Using the unnamed code with r2SCAN, the mean nearest-neighbour distance, ionisation energy and band gap were calculated for 15 films that contain selenium, and the results are gathered in the table.

| crystal | crystal structure | film | mean nearest-neighbour distance (Å) | ionisation energy (eV) | band gap (eV) |
|---|---|---|---|---|---|
| FeAsSe(100) | P2_1/c | 10.7 Å | 2.29 | 5.1 | 0.26 |
| ZnSe(11-20) | R3m | 8.0 Å | 2.39 | 6.1 | 2.56 |
| BeCdHgSe3(11-20) | P3m1 | 4.1 Å | 2.37 | 6.2 | 2.35 |
| Li3AlGa2Se3S3(010) | Cm | 11.0 Å | 2.37 | 6.0 | 2.54 |
| ThSeO(100) | P4/nmm | 4.0 Å | 2.54 | 6.3 | 3.21 |
| MgZnSeS(11-20) | P3m1 | 8.1 Å | 2.36 | 6.4 | 3.22 |
| MgZnSe2(11-20) | R3m | 8.3 Å | 2.44 | 6.2 | 2.85 |
| Zn4CdTeSe4(010) | Imm2 | 6.2 Å | 2.46 | 5.2 | 1.50 |
| InAgSe2(110) | I-42d | 10.9 Å | 2.58 | 5.9 | 1.33 |
| Sc2SeC(11-20) | R3m | 5.7 Å | 2.20 | 3.7 | 1.01 |
| ZrSeO(001) | P2_13 | 8.7 Å | 2.21 | 4.9 | 1.85 |
| GaCdSbSe(11-20) | R3m | 10.8 Å | 2.54 | 5.3 | 1.41 |
| Cd3SeS2(100) | Imm2 | 6.3 Å | 2.51 | 6.0 | 2.06 |
| KNaSe(110) | half-Heusler | 12.9 Å | 3.05 | 4.1 | 2.29 |
| CdHg2Te2Se(11-20) | P3m1 | 9.2 Å | 2.70 | 5.4 | 1.17 |

For these crystals, the mean nearest-neighbour distance and the ionisation energy appear to vary independently of each other. The mean nearest-neighbour distance of Sc2SeC(11-20), 2.20 Å, is close to that of ZrSeO(001), 2.21 Å. Their ionisation energy values, however, are clearly apart (3.7 eV for Sc2SeC(11-20) and 4.9 eV for ZrSeO(001)). At one end of the range sits KNaSe(110), with a mean nearest-neighbour distance of 3.05 Å. At the other end is Sc2SeC(11-20), with 2.20 Å.